# Elastic constant C12 and Poisson's ratio of crystals that contain gallium

PET-OMAD-S calculations with UPET 0.3.1 were performed for 10 crystals that contain gallium, and the resulting elastic constant C12 and Poisson's ratio are given in the table.

```
crystal    structure  C12 (GPa)  Poisson's ratio
RbGaSbH         P3m1      19.99             0.25
Ga2SbP         P-4m2      21.92             0.26
Ga3InSb4         R3m      29.97             0.28
Ga6As           R-3m      33.90             0.29
GaTlAsP          R3m      38.53             0.28
GaBSb2          P3m1      42.64             0.28
AlGaIn2S6         R3      75.30             0.34
Ga3Ni2         P-3m1      91.15             0.29
GaAuO2          R-3m      96.29             0.34
ScAl2GaN4       P3m1     121.63             0.31
```

The 4 crystals that contain antimony show a mean Poisson's ratio of 0.27, compared with 0.31 for the remaining ones. A broad positive correlation between Poisson's ratio and elastic constant C12 is observed, with a higher Poisson's ratio mostly going together with a higher elastic constant C12. An exception is provided by Ga6As and GaBSb2: Ga6As has the higher Poisson's ratio (0.29 against 0.28), yet its elastic constant C12 is lower (33.90 GPa against 42.64 GPa).